### Table of mean nearest-neighbour distance and bulk modulus for crystals of space group Cmcm

The table lists the mean nearest-neighbour distance and bulk modulus of 7 crystals of space group Cmcm. All values were calculated with LDA in CP2K 2026.2.

| crystal | mean nearest-neighbour distance (Å) | bulk modulus (GPa) |
|---|---|---|
| Si | 2.3199 | 84.05 |
| Si3Ge | 2.3390 | 91.27 |
| Si3Sn | 2.3765 | 79.76 |
| InCl | 2.8028 | 27.72 |
| InBr | 2.9624 | 27.15 |
| InSb | 2.9634 | 35.12 |
| InI | 3.1816 | 24.80 |

The bulk modulus is highest for Si3Ge, at 91.27 GPa. It is lowest for InI, at 24.80 GPa. The mean nearest-neighbour distance and the bulk modulus tend to move in opposite directions. A crystal with a larger mean nearest-neighbour distance usually has a lower bulk modulus. The trend does not hold for Si3Ge and Si. Si3Ge has a mean nearest-neighbour distance of 2.3390 Å and Si one of 2.3199 Å. Still, the bulk modulus of Si3Ge is higher: 91.27 GPa against 84.05 GPa. We can follow one element down its group: InCl 27.72 GPa, InBr 27.15 GPa, InI 24.80 GPa. The bulk modulus drops from each crystal to the next.